We calculated the outward shift of the neighbours and defect formation energy of 11 point defects in crystals that contain silicon with SevenNet-l3i5+D3(BJ), using SevenNet 0.13.0, and collected the results in the table below.

| crystal | crystal structure | defect | mean outward shift of neighbours (Å) | defect formation energy (eV) |
|---|---|---|---|---|
| Y2Si2O7 | C2/m | O vacancy (site 2 of 3), cell of 32 atoms | -0.3 | 6.02 |
| ZrSiO4 | I4_1/a | O vacancy, cell of 23 atoms | -0.2 | 5.97 |
| Si3Sn3N8 | C2 | Sn vacancy (site 2 of 2), cell of 27 atoms | -0.1 | 7.46 |
| Si2GeO6 | C2 | Ge vacancy, cell of 35 atoms | -0.1 | 12.28 |
| CoSi | P2_13 | Si vacancy, cell of 31 atoms | 0.0 | 0.64 |
| CrSi2 | P6_422 | Si-on-Cr antisite, cell of 27 atoms | 0.1 | 3.79 |
| Si2GeN4 | P2_1/m | Ge vacancy, cell of 27 atoms | 0.1 | 8.96 |
| SiSe2 | Ibam | Se-on-Si antisite, cell of 36 atoms | 0.2 | 1.14 |
| SiC | P6_3mc | Si vacancy (site 1 of 2), −1.5% biaxial strain in the (0001) plane, cell of 31 atoms | 0.2 | 6.72 |
| Zr2SiGeO8 | I-4 | Zr vacancy (site 1 of 2), cell of 23 atoms | 0.2 | 16.61 |
| Si4SnC5 | I-4 | Sn-on-Si antisite, cell of 30 atoms | 0.2 | 2.76 |

The Zr vacancy in Zr2SiGeO8 has the highest defect formation energy in the table, at 16.61 eV. The Si vacancy in CoSi has the lowest defect formation energy, at 0.64 eV. The defect formation energy and the outward shift of the neighbours show no clear relation in this table. The mean defect formation energy is 12.62 eV among the 3 crystals that contain germanium and 4.31 eV among the others.

The defects are neutral. Their energies are for atoms exchanged with the pure elements.